Here we look at 8 crystals that contain caesium. Their density and volume per atom were calculated with PET-MAD-S 1.6, using UPET, and are given in the table. We did not need any calculation for the mean atomic mass, because it comes straight from the formula.

\begin{tabular}{lrrr}
\hline
crystal & density (g/cm³) & mean atomic mass (u) & volume per atom (Å³) \\
\hline
Cs2RbKS6 (Cm) & 3.057 & 58 & 31.65 \\
Cs4TiSnCl12 (P4/mmm) & 3.327 & 62 & 31.15 \\
Cs2LiAsBr6 (P4/mmm) & 4.242 & 83 & 32.38 \\
CsCl (zinc blende) & 2.429 & 84 & 57.54 \\
CsPbCl3 (I4/mcm) & 4.168 & 89 & 35.57 \\
CsPbCl3 (Amm2) & 4.165 & 89 & 35.59 \\
CsPbBr3 (I4/mcm) & 4.738 & 116 & 40.65 \\
CsPbI3 (P4/mbm) & 4.864 & 144 & 49.22 \\
\hline
\end{tabular}

The volume per atom ranges from 31.15 Å³ for Cs4TiSnCl12 up to 57.54 Å³ for CsCl. Most of the time, the crystals whose volume per atom is larger are also the ones whose mean atomic mass is higher. This does not hold for CsCl and CsPbBr3, though: the volume per atom of CsCl is larger (57.54 Å³ compared with 40.65 Å³), yet its mean atomic mass is lower than that of CsPbBr3 (84 u compared with 116 u).